### Point defects in crystals that contain ruthenium and their maximum shift of a host atom and defect formation energy

The table below lists the maximum shift of a host atom and defect formation energy of 9 point defects in crystals that contain ruthenium, calculated with PBE in the unnamed plane-wave code.

```
crystal      crystal structure                                               defect  max. shift of a host atom (Å)  defect formation energy (eV)
Al2RuB6                   R-3m                         Al vacancy, cell of 35 atoms                          0.221                        −1.569
MgRuSn4                 I4/mcm                         Ru vacancy, cell of 23 atoms                          0.047                         1.994
PtRu2                     Immm                         Ru vacancy, cell of 26 atoms                          0.076                         2.420
Al6CoNi3Ru2               Cmmm                     C interstitial, cell of 37 atoms                          0.337                         2.555
TaRuSb            half-Heusler                    Ta interstitial, cell of 25 atoms                          0.096                         2.799
RuAs2                     Pnnm                         Ru vacancy, cell of 23 atoms                          0.145                         2.859
ZrNiRuSi2                I-4m2                         Si vacancy, cell of 24 atoms                          0.348                         2.928
TiRuO4                 P-42_1m  O vacancy (next to 2 Ru and 1 Ti), cell of 23 atoms                          0.302                         3.564
Sr3VRuO7                  I4mm                     V interstitial, cell of 25 atoms                          0.585                         4.080
```

The largest maximum shift of a host atom in the table belongs to the V interstitial in Sr3VRuO7 (0.585 Å), the smallest to the Ru vacancy in MgRuSn4 (0.047 Å). Where the defect formation energy is higher, the maximum shift of a host atom is usually larger too. An exception is the Ru vacancy in PtRu2: its defect formation energy is higher than that of the Al vacancy in Al2RuB6 (2.420 eV against −1.569 eV), yet its maximum shift of a host atom is smaller (0.076 Å against 0.221 Å). The Ru vacancy in RuAs2 is another exception: its defect formation energy is higher than that of the C interstitial in Al6CoNi3Ru2 (2.859 eV against 2.555 eV), yet its maximum shift of a host atom is smaller (0.145 Å against 0.337 Å).